Listed here are 11 crystals of space group Cmmm that contain fluorine together with their lattice parameter a and maximum atomic spin moment, which were computed with PBE using Quantum ESPRESSO 7.5. Unlike the other columns, the mean atomic mass is derived from the formula rather than calculated.

| crystal | a (Å) | max. spin moment of an atom (μB) | mean atomic mass (u) |
|---|---|---|---|
| VBiN2F2 | 6.7371 | 0.859 | 54.32 |
| FeSnF4 | 7.3050 | 3.374 | 41.76 |
| NiAgF4 | 7.2118 | 1.003 | 40.43 |
| NiCuF4 | 6.6137 | 1.620 | 33.04 |
| CrCuF4 | 6.7469 | 2.548 | 31.92 |
| FeCoF4 | 6.6896 | 3.468 | 31.80 |
| FeNiF4 | 6.6675 | 3.465 | 31.75 |
| MnFeF4 | 6.8106 | 4.140 | 31.13 |
| MgNiF4 | 6.6306 | 1.679 | 26.50 |
| LiNiF4 | 6.2166 | 0.769 | 23.60 |
| LiFeF4 | 6.4637 | 3.889 | 23.13 |

The mean atomic mass and the lattice parameter a tend to rise together: where the mean atomic mass is higher, the lattice parameter a is mostly larger too. This is not without exceptions. NiCuF4, whose mean atomic mass of 33.04 u is higher than that of MnFeF4 (31.13 u), has a lattice parameter a of 6.6137 Å, which is smaller than the 6.8106 Å of MnFeF4. At one end of the range stands FeSnF4, whose lattice parameter a of 7.3050 Å is the largest in the table, and at the other end LiNiF4, with 6.2166 Å.